Using MACE with MACE-MPA-0, I calculated the distance to the site's neighbours, substitution energy and change in volume per atom of 13 indium-doped crystals, as listed below.

| crystal | crystal structure | defect | mean distance to neighbours (Å) | substitution energy (eV) | change in volume (%) |
|---|---|---|---|---|---|
| AlN | rock salt | In-doped, cell of 54 atoms | 2.1548 | 5.30 | 3.029 |
| Co3NiSi8 | Pm-3m | In-doped, cell of 24 atoms | 2.4653 | 1.63 | 2.699 |
| HfGeSn2N4 | Cm | In-doped, cell of 32 atoms | 2.1603 | 0.60 | 2.489 |
| ScTi3N4 | Pm-3m | In-doped, cell of 32 atoms | 2.2475 | 5.01 | 2.175 |
| WMoN2 | P3m1 | In-doped, cell of 36 atoms | 2.3283 | 1.01 | 1.527 |
| ZnS | P6_3mc | In-doped, cell of 32 atoms | 2.4907 | 0.78 | 1.154 |
| ZnCd2S3 | P3m1 | In-doped, cell of 36 atoms | 2.5674 | 0.60 | 1.081 |
| Mg2Zn3Te5 | R3m | In-doped, cell of 30 atoms | 2.8763 | 0.63 | 0.765 |
| ZnGa2Se4 | I-4 | In-doped, +3% biaxial strain in the (001) plane, cell of 35 atoms | 2.6598 | 0.26 | 0.689 |
| CdAs2 | I4_122 | In-doped, cell of 24 atoms | 2.7760 | 0.13 | 0.345 |
| Si5Sn | P2/m | In-doped, cell of 24 atoms | 2.6130 | 0.35 | 0.010 |
| Mo3Sn | Pm-3n | In-doped, cell of 32 atoms | 2.8645 | 0.43 | -0.150 |
| SnTe | rock salt | In-doped, cell of 32 atoms | 3.2066 | 0.00 | -0.161 |

In-doped AlN had the highest substitution energy in the table (5.30 eV), and In-doped SnTe had the lowest substitution energy (0.00 eV). Crystals with a larger change in volume per atom mostly had a higher substitution energy as well. This did not hold for In-doped HfGeSn2N4 compared with In-doped ZnS. With a larger change in volume per atom of 2.489 % against 1.154 %, In-doped HfGeSn2N4 still had a lower substitution energy, 0.60 eV against 0.78 eV. The 4 crystals that contain nitrogen had a mean substitution energy of 2.98 eV, against 0.53 eV for the rest.